For 17 crystals of two elements, the volume per atom and density were calculated with PBE using the unnamed code, and the results are collected below. The column for the mean atomic mass is taken from the formula rather than from the calculations.

<table>
<tr><th>crystal</th><th>volume per atom (Å³)</th><th>density (g/cm³)</th><th>mean atomic mass (u)</th></tr>
<tr><td>W3I (P6_3/mmc)</td><td>22.35</td><td>12.6</td><td>169.6</td></tr>
<tr><td>PtSe (rock salt)</td><td>18.48</td><td>12.3</td><td>137.0</td></tr>
<tr><td>Zr2Mo (antifluorite)</td><td>22.84</td><td>6.7</td><td>92.8</td></tr>
<tr><td>NbSi (CsCl type)</td><td>15.72</td><td>6.4</td><td>60.5</td></tr>
<tr><td>Cu3O2 (I4/mmm)</td><td>12.14</td><td>6.1</td><td>44.5</td></tr>
<tr><td>Cu2O (Pn-3m)</td><td>13.24</td><td>6.0</td><td>47.7</td></tr>
<tr><td>Nb2H3 (P4/mmm)</td><td>10.90</td><td>5.8</td><td>37.8</td></tr>
<tr><td>NbP3 (I4/mmm)</td><td>14.84</td><td>5.2</td><td>46.5</td></tr>
<tr><td>Ge3N (R-3m)</td><td>19.89</td><td>4.8</td><td>58.0</td></tr>
<tr><td>SnTe (P4_2/mmc)</td><td>43.41</td><td>4.7</td><td>123.2</td></tr>
<tr><td>As3P2 (R-3c)</td><td>20.39</td><td>4.7</td><td>57.3</td></tr>
<tr><td>TiSi (CsCl type)</td><td>15.10</td><td>4.2</td><td>38.0</td></tr>
<tr><td>MgI (zinc blende)</td><td>47.94</td><td>2.6</td><td>75.6</td></tr>
<tr><td>MgB12 (F-43m)</td><td>8.37</td><td>2.4</td><td>11.8</td></tr>
<tr><td>AlP (P4_2/mnm)</td><td>21.89</td><td>2.2</td><td>29.0</td></tr>
<tr><td>BeS4 (P6/mmm)</td><td>22.06</td><td>2.1</td><td>27.5</td></tr>
<tr><td>Be2H (CdI2 type)</td><td>6.66</td><td>1.6</td><td>6.3</td></tr>
</table>

A higher density tends to come with a higher mean atomic mass in this table. Cu3O2 does not fit this tendency. Its density is higher than that of MgI (6.1 g/cm³ against 2.6 g/cm³), yet its mean atomic mass is lower (44.5 u against 75.6 u). Although the atoms in MgI weigh more on average than those in Cu3O2, MgI has the lower density. Each atom in MgI occupies 47.94 Å³, compared with 12.14 Å³ in Cu3O2, and because density is mean atomic mass divided by volume per atom, the larger volume decides the matter. The same break in the trend shows up for Cu2O and SnTe. Although Cu2O has the higher density of the two (6.0 g/cm³ versus 4.7 g/cm³), its mean atomic mass (47.7 u) is lower than that of SnTe (123.2 u). The atoms in SnTe are spread over more space than those in Cu2O, with 43.41 Å³ per atom against 13.24 Å³. That is why SnTe ends up less dense despite its heavier atoms, since density is mean atomic mass over volume per atom. The density ranges from 1.6 g/cm³ for Be2H up to 12.6 g/cm³ for W3I.